The table below holds the maximum atomic spin moment and defect formation energy of 9 point defects in crystals that contain chromium, obtained from PBE calculations performed in Quantum ESPRESSO.

```
crystal    crystal structure                                                    defect  max. spin moment of an atom (μB)  defect formation energy (eV)
Cr2W2CN                 P4mm  Cr-on-W antisite (next to 1 C and 4 N), cell of 24 atoms                               1.8                          -0.4
ZrTiCrN3                P3m1                       Ti-on-Zr antisite, cell of 24 atoms                               2.1                           0.0
TiCrCN                   R3m                               C vacancy, cell of 27 atoms                               1.7                           0.1
Cr2CuS4               spinel                              Cu vacancy, cell of 27 atoms                               2.5                           1.2
CrSi2                 I4/mmm                       Cr-on-Si antisite, cell of 27 atoms                               2.0                           1.6
NaCrSe2                 R-3m                              Cr vacancy, cell of 27 atoms                               2.7                           2.9
La2CrAlO6                R-3                       La-on-Al antisite, cell of 40 atoms                               2.2                           4.1
MgCr2O4             I4_1/amd                              Cr vacancy, cell of 27 atoms                               2.2                           4.3
CrF3                    R-3c                               F vacancy, cell of 31 atoms                               2.7                           4.5
```

Crystals with a larger maximum atomic spin moment tend to have a higher defect formation energy as well. The Cr vacancy in NaCrSe2 departs from this trend: its maximum atomic spin moment of 2.7 μB exceeds the 2.2 μB of the Cr vacancy in MgCr2O4, yet its defect formation energy of 2.9 eV is lower than the 4.3 eV of the Cr vacancy in MgCr2O4. A mean maximum atomic spin moment of 1.9 μB is found for the 3 crystals that contain nitrogen, against 2.4 μB for all others.